Computed formation energy and lattice parameter a across crystals of space group F-43m that contain oxygen

Below are 11 crystals of space group F-43m that contain oxygen with their formation energy and lattice parameter a, as calculated using SevenNet 0.13.0 with SevenNet-l3i5.

```
crystal     formation energy (eV/atom)  a (Å)
MgGa4CdO8                        -1.87   8.61
CaSO4                            -2.10   8.51
BaLiPrTeO6                       -2.20   8.07
Al4CdSnO8                        -2.34   8.59
CaZrNbPbO6                       -2.50   8.27
SrCaHfSnO6                       -2.73   8.21
NaLiTi4O8                        -2.80   8.60
SrCaHfNbO6                       -2.97   8.19
LiLaHfTiO6                       -3.06   7.99
NaLaHfTiO6                       -3.09   8.01
KLaHfTiO6                        -3.10   8.06
```

By and large, lattice parameter a increases along with formation energy across these crystals. One exception: BaLiPrTeO6 has the higher formation energy (-2.20 eV/atom against -2.80 eV/atom for NaLiTi4O8), yet its lattice parameter a (8.07 Å) is smaller than that of NaLiTi4O8 (8.60 Å).

Another departure from the trend involves LiLaHfTiO6 and KLaHfTiO6. Although the formation energy of LiLaHfTiO6 is higher (-3.06 eV/atom versus -3.10 eV/atom), its lattice parameter a of 7.99 Å is smaller than the value of 8.06 Å for KLaHfTiO6. The largest lattice parameter a in the table belongs to MgGa4CdO8 (8.61 Å), the smallest to LiLaHfTiO6 (7.99 Å).